The table lists the volume per atom and density of 15 crystals of three elements, calculated with SevenNet-l3i5 in SevenNet. The formula alone fixes the mean atomic mass, so it is not a calculated result.

| crystal | structure | mean atomic mass (u) | volume per atom (Å³) | density (g/cm³) |
|---|---|---|---|---|
| Ga2FeAu | P4/mmm | 98.07 | 14.38 | 11.325 |
| TiTa2C3 | P-3m1 | 74.30 | 10.94 | 11.273 |
| MnFePd6 | P4/mmm | 93.66 | 14.91 | 10.434 |
| Fe2NiRu | P2/m | 67.86 | 12.01 | 9.379 |
| Cu2PbO2 | C2/c | 73.26 | 15.75 | 7.722 |
| ZnFe3C | Pm-3m | 48.99 | 10.75 | 7.567 |
| ZnCd3O4 | Pmm2 | 58.33 | 15.06 | 6.433 |
| In4As3N | P-43m | 87.26 | 25.07 | 5.780 |
| CoPdF4 | Cmmm | 40.22 | 13.07 | 5.110 |
| TiCrN2 | P-6m2 | 31.97 | 10.67 | 4.977 |
| NaFeO2 | C2/m | 27.71 | 11.00 | 4.183 |
| Mg3CdO4 | Cm | 31.17 | 12.66 | 4.088 |
| Zr4S5O3 | Pm | 47.77 | 19.51 | 4.066 |
| MgCoO2 | Cm | 28.81 | 12.22 | 3.913 |
| CaAl2Si2 | P-3m1 | 30.04 | 21.22 | 2.351 |

In most pairs of crystals, the one with the higher mean atomic mass also has the higher density. In4As3N breaks the pattern relative to Fe2NiRu. Its mean atomic mass is higher (87.26 u against 67.86 u), and still its density is lower (5.780 g/cm³ against 9.379 g/cm³).

In4As3N has heavier atoms than Fe2NiRu, yet it is less dense. The reason is the larger volume per atom of In4As3N, 25.07 Å³ compared with 12.01 Å³, and density is mass per volume. The tendency fails again for Zr4S5O3 against TiCrN2. With 47.77 u, Zr4S5O3 has a higher mean atomic mass than TiCrN2 with 31.97 u, while its density, 4.066 g/cm³, is lower than the 4.977 g/cm³ of TiCrN2. The volume per atom explains the result. For Zr4S5O3 it is 19.51 Å³, for TiCrN2 only 10.67 Å³. This difference more than makes up for the heavier atoms of Zr4S5O3, so Zr4S5O3 has the lower density. Ga2FeAu has the highest density in the table, 11.325 g/cm³, and CaAl2Si2 the lowest, 2.351 g/cm³.